## Crystals of space group R3m compared by elastic constant C12, formation energy and longitudinal speed of sound

Here we give calculated elastic constant C12, formation energy and longitudinal speed of sound for 9 crystals of space group R3m. All values come from PET-OMAD-S runs in UPET 0.3.1.

```
crystal      C12 (GPa)  formation energy (eV/atom)  longitudinal speed of sound (km/s)
CdPb3Se3S           40                      −0.519                                3.21
Zn2Cd2Te3Se         33                      −0.430                                3.49
Ga7Sb4As3           31                      −0.177                                4.14
Mg3Cd2Se2S3         47                      −1.033                                4.44
ZnGa4As4S           41                      −0.394                                4.73
Mg3CdSeS3           44                      −1.175                                4.88
Al4TeSeC2           46                      −0.101                                5.54
Zr3HfWC5           130                      −0.773                                6.97
Si7SnC8            107                      −0.067                               10.18
```

Looking across the table, elastic constant C12 and longitudinal speed of sound mostly move together, a higher elastic constant C12 usually meaning a higher longitudinal speed of sound. Compare CdPb3Se3S and Ga7Sb4As3: CdPb3Se3S has the higher elastic constant C12, 40 GPa against 31 GPa, yet its longitudinal speed of sound of 3.21 km/s is lower than the 4.14 km/s found for Ga7Sb4As3.

Another exception is Mg3Cd2Se2S3. Compared with Mg3CdSeS3, it has a higher elastic constant C12, 47 GPa against 44 GPa, yet a longitudinal speed of sound that is lower, 4.44 km/s against 4.88 km/s. In this set, the elastic constant C12 is highest for Zr3HfWC5 (130 GPa) and lowest for Ga7Sb4As3 (31 GPa). For the 3 crystals that contain carbon, the mean elastic constant C12 is 94 GPa, compared with 39 GPa for all other entries.